# Calculated Young's modulus, isotopically pure lattice thermal conductivity at 300 K and formation energy for crystals that contain arsenic

For 6 crystals that contain arsenic we calculated Young's modulus, isotopically pure lattice thermal conductivity at 300 K and formation energy with PET-MAD-S 1.6, using UPET, and collected the results in the table.

```
crystal	structure	Young's modulus (GPa)	lattice thermal conductivity at 300 K, single isotopes (W/(m K))	formation energy (eV/atom)
RuAs2	Pnnm	275.03	35.48	-0.4380
Al2BAs3	P3m1	128.53	48.19	-0.2442
Al6SbAs3P2	P3m1	97.39	32.74	-0.5511
Ga3Sb2As	Imm2	83.08	22.52	-0.2920
Al2GaSb2As	Cm	80.43	26.79	-0.3372
ScAlAs2	P3m1	34.03	5.92	-0.7854
```

The isotopically pure lattice thermal conductivity at 300 K and the Young's modulus tend to rise together: a higher isotopically pure lattice thermal conductivity at 300 K usually comes with a higher Young's modulus. An exception appears with Al2BAs3 (isotopically pure lattice thermal conductivity at 300 K 48.19 W/(m K), Young's modulus 128.53 GPa) and RuAs2 (isotopically pure lattice thermal conductivity at 300 K 35.48 W/(m K), Young's modulus 275.03 GPa): the crystal with the higher isotopically pure lattice thermal conductivity at 300 K, Al2BAs3, has the lower Young's modulus. For the Young's modulus, the two ends of the table are ScAlAs2 at 34.03 GPa and RuAs2 at 275.03 GPa.